# Table of elastic constant C11 and elastic constant C44 for crystals of three elements

For each of 10 crystals of three elements, the table gives the elastic constant C11 and elastic constant C44 as calculated with LDA in SIESTA 5.4.2.

| crystal | structure | C11 (GPa) | C44 (GPa) |
|---|---|---|---|
| LiCo2Si | Heusler | 356.10 | 153 |
| AlInO3 | R3m | 314.58 | 110 |
| Ga2CoRu | Heusler | 327.93 | 107 |
| Be5SeS4 | I-4m2 | 208.43 | 86 |
| CdGeSe | P3m1 | 96.04 | 41 |
| In3AsN2 | I-4m2 | 143.81 | 39 |
| ZrTiS4 | P-3m1 | 148.47 | 20 |
| CsNa2Sb | Heusler | 45.07 | 8 |
| MgAuP | P-62m | 152.56 | 7 |
| Ga2Ge2Se5 | P-3m1 | 88.69 | 6 |

- On the whole, a higher elastic constant C11 goes with a higher elastic constant C44.
- One departure from the tendency involves MgAuP and CdGeSe. Although MgAuP has the higher elastic constant C11 of the two, at 152.56 GPa against 96.04 GPa, its elastic constant C44 of 7 GPa is lower than the 41 GPa of CdGeSe.
- Of the crystals listed, LiCo2Si has the highest elastic constant C11 (356.10 GPa) and CsNa2Sb the lowest elastic constant C11 (45.07 GPa).